Values of volume per atom and effective hole mass are given for 10 crystals that contain lithium. All were obtained from PBE calculations performed with Quantum ESPRESSO.

```
crystal,structure,volume per atom (Å³),hole mass (mₑ)
Li2NbBiO6,Amm2,15.39,3.3
LiPbBO4,I-4,12.14,2.8
LiLa2RuO6,P2_1/c,12.65,2.3
LiTa2AgO6,R32,11.71,2.0
Li4AlGa2InO8,C2,11.91,1.8
RbLiTa2O6,Amm2,13.08,1.7
LiNbO3,C2/m,12.62,1.7
LiGaO2,Pna2_1,11.14,1.2
NaLiNb2O4,P-3m1,10.42,0.7
LiH,rock salt,8.01,0.4
```

- Of the crystals listed, Li2NbBiO6 has the largest volume per atom (15.39 Å³) and LiH the smallest (8.01 Å³).
- A larger effective hole mass tends to accompany a larger volume per atom, though not in every case.
- LiPbBO4 and RbLiTa2O6 are one exception. LiPbBO4 has the larger effective hole mass of the two, 2.8 mₑ compared with 1.7 mₑ, while its volume per atom, 12.14 Å³, is smaller than that of RbLiTa2O6, 13.08 Å³.